The table below lists the band gap, electron affinity and ionisation energy of 9 single layers, calculated with r2SCAN in VASP. Before these calculations, the structures were relaxed with PBEsol.

| crystal | band gap (eV) | electron affinity (eV) | ionisation energy (eV) |
|---|---|---|---|
| AsP | 0.78 | 3.910 | 4.7 |
| Bi6Sb2Se11S | 1.03 | 4.906 | 5.9 |
| Bi4Sb2Te9 | 1.04 | 4.238 | 5.3 |
| MoTe2 | 1.31 | 3.685 | 5.0 |
| ZrHf2S6 | 1.47 | 5.178 | 6.6 |
| InSb2Se4Br | 1.49 | 4.310 | 5.8 |
| CdGeBr6 | 1.92 | 5.350 | 7.3 |
| CdGeBr4Cl2 | 2.22 | 5.201 | 7.4 |
| SnBr2 | 2.50 | 4.062 | 6.6 |

Crystals with a higher ionisation energy mostly also have a larger electron affinity. For SnBr2 (ionisation energy 6.6 eV, electron affinity 4.062 eV) and InSb2Se4Br (ionisation energy 5.8 eV, electron affinity 4.310 eV), the tendency fails: the higher ionisation energy belongs to SnBr2, yet its electron affinity is smaller.